Below are 11 crystals of space group I4/mmm that contain nitrogen. Their mean nearest-neighbour distances were calculated with CHGNet 0.3.0. The program was the chgnet package. The mean atomic mass is not a result of the calculations. It follows from the formula.

| crystal | mean nearest-neighbour distance (Å) | mean atomic mass (u) |
|---|---|---|
| W2MoN3 | 2.139 | 84 |
| Hf4TiN5 | 2.196 | 83 |
| Ta2Nb2CN3 | 2.188 | 75 |
| Nb4N3 | 2.195 | 59 |
| YSc2N3 | 2.215 | 37 |
| Ti3NbN4 | 2.132 | 37 |
| FeN | 2.035 | 35 |
| CrN | 2.075 | 33 |
| Sc4AlN5 | 2.125 | 28 |
| Al2GaN3 | 2.024 | 28 |
| Sc3Al2N5 | 2.088 | 26 |

The mean nearest-neighbour distance and the mean atomic mass tend to rise together. There may be exceptions. Compare YSc2N3 with W2MoN3. YSc2N3 has a mean nearest-neighbour distance of 2.215 Å, W2MoN3 one of 2.139 Å. Still, YSc2N3 has a lower mean atomic mass, with 37 u against 84 u.